Calculated outward shift of the neighbours and density of states near the Fermi level for oxygen vacancies

Here we look at 19 oxygen vacancies. For each one, the table gives the outward shift of the neighbours and density of states near the Fermi level as calculated with r2SCAN using the unnamed code.

| crystal | crystal structure | defect | mean outward shift of neighbours (Å) | DOS within 0.4 eV of the Fermi level (states/eV per atom) |
|---|---|---|---|---|
| Ba2NaTa3O9 | P-3m1 | O vacancy (5-fold site), cell of 29 atoms | 0.02 | 0.255 |
| NbO | Pm-3m | O vacancy, cell of 23 atoms | -0.09 | 0.384 |
| IrBiO4 | C2/c | O vacancy (2-fold site), cell of 35 atoms | 0.14 | 0.515 |
| CoPdO2 | R-3m | O vacancy, cell of 27 atoms | -0.10 | 0.219 |
| Mn2ZnO6 | P-31m | O vacancy, cell of 26 atoms | 0.28 | 0.348 |
| Ca3InO | Pm-3m | O vacancy, cell of 34 atoms | 0.13 | 0.562 |
| Hf6O | P-31c | O vacancy, cell of 41 atoms | -0.01 | 0.562 |
| Sr2AlMoO6 | Fm-3m | O vacancy, cell of 39 atoms | 0.03 | 0.239 |
| Re3MoO12 | P4/mmm | O vacancy (site 4 of 4), cell of 31 atoms | 0.09 | 0.253 |
| Ca3Cu2Cl2O4 | I4/mmm | O vacancy, cell of 43 atoms | -0.09 | 0.123 |
| Ag2O | CdI2 type | O vacancy, cell of 26 atoms | -0.14 | 0.377 |
| CuO | P4_2/mmc | O vacancy, cell of 31 atoms | -0.14 | 0.558 |
| BaNb2PbO6 | P4/mmm | O vacancy (site 2 of 2), cell of 29 atoms | 0.00 | 0.300 |
| Ag2P2O7 | C2/m | O vacancy (site 2 of 3), cell of 32 atoms | 0.38 | 0.290 |
| Ba6NO3F2 | C2/m | O vacancy (site 1 of 2), cell of 35 atoms | 0.10 | 0.260 |
| Ba6Bi3O2 | I4/mmm | O vacancy, cell of 32 atoms | 0.26 | 0.463 |
| IrWO5 | Amm2 | O vacancy (next to 2 Ir and 1 W), cell of 27 atoms | -0.16 | 0.284 |
| LiTi2O4 | spinel | O vacancy, cell of 27 atoms | 0.05 | 0.365 |
| LiTiO2 | R-3m | O vacancy, cell of 27 atoms | 0.04 | 0.386 |

Look at the O vacancy in Ca3InO next to the O vacancy in CuO. Both have about the same density of states near the Fermi level (0.562 states/eV per atom against 0.558 states/eV per atom), but the outward shift of the neighbours is 0.13 Å for the O vacancy in Ca3InO and -0.14 Å for the O vacancy in CuO. A first guess might be that density of states near the Fermi level and outward shift of the neighbours go together, but in this table they show no clear relation.